### Crystals that contain tellurium: volume per atom and density

I calculated the volume per atom and density of 11 crystals that contain tellurium with MACE-MPA-0 in MACE 0.3.16, and the table below lists the results. The mean atomic mass is not a result of the calculations. It follows directly from the formula.

| crystal | volume per atom (Å³) | density (g/cm³) | mean atomic mass (u) |
|---|---|---|---|
| Te2SO9 (Cmmm) | 13.447 | 4.44 | 36 |
| KNaTe (Pnma) | 34.283 | 3.06 | 63 |
| Cr3Te (Fm-3m) | 13.546 | 8.69 | 71 |
| Cd3TeS2 (P-3m1) | 23.379 | 6.26 | 88 |
| Mg5HgTe6 (P3m1) | 35.025 | 4.30 | 91 |
| Cd2TeSe (R-3m) | 26.280 | 6.81 | 108 |
| InAuTeSe (R3m) | 32.944 | 6.53 | 130 |
| SmSbTe (P4/nmm) | 29.535 | 7.49 | 133 |
| CdHg3Te2Se2 (Cmm2) | 33.893 | 6.90 | 141 |
| Tl2Te5 (I4/m) | 35.147 | 7.07 | 150 |
| CdHg3Te4 (P-43m) | 36.953 | 6.88 | 153 |

There is a tendency for the volume per atom to be larger in crystals whose mean atomic mass is higher, but it does not hold for every pair. Cd2TeSe does not fit this: its mean atomic mass is higher than that of KNaTe (108 u against 63 u), yet its volume per atom is smaller (26.280 Å³ against 34.283 Å³). The volume per atom ranges from 13.447 Å³ for Te2SO9 to 36.953 Å³ for CdHg3Te4.